Results for crystals of two elements: Young's modulus and mean nearest-neighbour distance

This table collects calculated Young's modulus and mean nearest-neighbour distance for 17 crystals of two elements. The calculations used AM05 and were carried out in Quantum ESPRESSO.

| crystal | structure | Young's modulus (GPa) | mean nearest-neighbour distance (Å) |
|---|---|---|---|
| AlP | zinc blende | 117 | 2.3743 |
| GaP | zinc blende | 131 | 2.3607 |
| InAs | zinc blende | 70 | 2.6431 |
| PtSn2 | fluorite | 77 | 2.7908 |
| ScSe | rock salt | 111 | 2.6988 |
| ScN | rock salt | 394 | 2.2354 |
| LiPt | CsCl type | 146 | 2.5153 |
| InN | rock salt | 256 | 2.3271 |
| SnSe | rock salt | 80 | 2.9767 |
| Ir2Sb | antifluorite | 188 | 2.5924 |
| BP | zinc blende | 370 | 1.9587 |
| SrO | P6_3/mmc | 70 | 2.4560 |
| InP | zinc blende | 84 | 2.5531 |
| ZrN | rock salt | 399 | 2.2760 |
| GaAs | zinc blende | 108 | 2.4546 |
| CdO | rock salt | 125 | 2.3577 |
| ScAs | rock salt | 141 | 2.7074 |

As a rule, the Young's modulus falls as the mean nearest-neighbour distance rises, although individual crystals deviate. Compare ScAs and SrO: the mean nearest-neighbour distance is 2.7074 Å for ScAs and 2.4560 Å for SrO, so ScAs has the larger mean nearest-neighbour distance. Its Young's modulus is nevertheless higher, at 141 GPa against 70 GPa.